### Results for crystals that contain cobalt: longitudinal speed of sound, Young's modulus, maximum zone-centre phonon frequency without LO shift and Debye temperature

The table below lists the longitudinal speed of sound, Young's modulus, maximum zone-centre phonon frequency without LO shift and Debye temperature of 15 crystals that contain cobalt, calculated with SevenNet-0 in SevenNet.

| crystal | longitudinal speed of sound (km/s) | Young's modulus (GPa) | max. phonon at Γ, no LO shift (cm⁻¹) | elastic Debye temperature (K) |
|---|---|---|---|---|
| CoHgPb4 (I422) | 2.21 | 17.1 | 154 | 82 |
| FeCoNiPt (Pmmm) | 3.68 | 113.6 | 196 | 268 |
| Fe2CoPt (Cmmm) | 3.79 | 151.1 | 216 | 320 |
| CoNiCu2 (I-4m2) | 5.05 | 125.2 | 232 | 337 |
| MnCoNiPt (Pmm2) | 4.31 | 164.0 | 239 | 323 |
| Co4Ni (Immm) | 5.07 | 167.7 | 247 | 401 |
| Co3Ru (Cmc2_1) | 5.23 | 138.6 | 250 | 333 |
| CoCu (R-3m) | 4.97 | 136.7 | 251 | 354 |
| CoNiCu2 (Imm2) | 5.03 | 146.9 | 258 | 368 |
| TiAlCoRu (F-43m) | 6.32 | 166.3 | 273 | 408 |
| CoCu2Mo (Amm2) | 5.09 | 122.1 | 285 | 315 |
| Ti2CoNi2Si4 (P3m1) | 5.77 | 43.6 | 337 | 242 |
| CoPd3Si8 (Pm-3m) | 5.34 | 55.6 | 363 | 258 |
| CoNi3Si2 (Pmc2_1) | 5.77 | 137.8 | 376 | 395 |
| Al5Co3Ru2 (P-6m2) | 5.28 | 112.8 | 386 | 366 |

With 167.7 GPa, the Young's modulus of Co4Ni is the highest in this table. The Young's modulus of CoHgPb4, 17.1 GPa, is the lowest. Crystals with a higher Young's modulus tend to have a higher Debye temperature as well. Not every pair fits. Take Fe2CoPt (Young's modulus 151.1 GPa, Debye temperature 320 K) and Al5Co3Ru2 (Young's modulus 112.8 GPa, Debye temperature 366 K): Fe2CoPt has the higher Young's modulus, yet its Debye temperature is lower. If you split the table into the 3 crystals that contain silicon and the rest, the mean Young's modulus is 79.0 GPa for the first group and 130.2 GPa for the second.